Each row of the table is one of 12 crystals that contain sodium. The columns give the Young's modulus, formation energy and Debye temperature from PET-OMat-S calculations. UPET 0.3.1 was used for all of them.

| crystal | structure | Young's modulus (GPa) | formation energy (eV/atom) | elastic Debye temperature (K) |
|---|---|---|---|---|
| NaScZn4P4 | P2/m | 108 | -0.5379 | 407.83 |
| NaLi2P | Heusler | 65 | -0.5619 | 503.83 |
| NaSbSeS | R3m | 53 | -0.6406 | 251.44 |
| Na2NiAs2 | Cmcm | 41 | -0.3525 | 240.22 |
| NaInTe2 | R-3m | 38 | -0.5402 | 178.15 |
| Na7LiSe4 | P-43m | 34 | -1.0788 | 253.40 |
| Na5Br2Cl3 | Immm | 33 | -1.8436 | 255.64 |
| Na6B2Se5S | P1 | 25 | -0.8265 | 213.88 |
| Na4HgSb2 | R-3m | 20 | -0.3698 | 148.40 |
| NaSrInHg | P4/mmm | 20 | -0.3217 | 119.95 |
| NaAuCl2 | P4/mmm | 14 | -0.9596 | 112.54 |
| Na3CrI6 | P-31c | 13 | -1.0239 | 110.32 |

In this table, knowing the Young's modulus of a crystal tells us little about its formation energy.